Calculations with WC in GPAW 26.7.0 give the band gaps of the 12 crystals that contain oxygen listed below. The geometries are those obtained by relaxing each crystal with r2SCAN. No calculation enters the mean atomic mass, which is fixed by the formula of each crystal.

```
crystal	structure	mean atomic mass (u)	band gap (eV)
IrO2	rutile	74.74	0.000
SrCd2O3	Cmmm	60.07	0.000
Ir3WO8	P2/m	74.04	0.000
TaAsO4	P-4m2	53.31	0.600
LaBiO4	C2/c	68.65	1.060
ZrTiGe2O6	P4mm	38.03	1.395
HfTiSn2O6	I4mm	55.98	1.410
BaCuAgO2	C2/c	68.15	1.766
Sc2CuAgO4	P-6m2	40.67	1.860
TiSnO4	P312	38.43	3.405
ZrO2	P4_2/nmc	41.07	3.838
BeO	P4_2/mnm	12.51	7.073
```

There is a tendency for the band gap to be smaller in crystals whose mean atomic mass is higher. Compare BaCuAgO2 with TaAsO4: a higher mean atomic mass for BaCuAgO2 (68.15 u against 53.31 u) comes with a larger band gap (1.766 eV against 0.600 eV). Calculations of this kind do not show whether all of these crystals can be made. Some of them exist only on paper.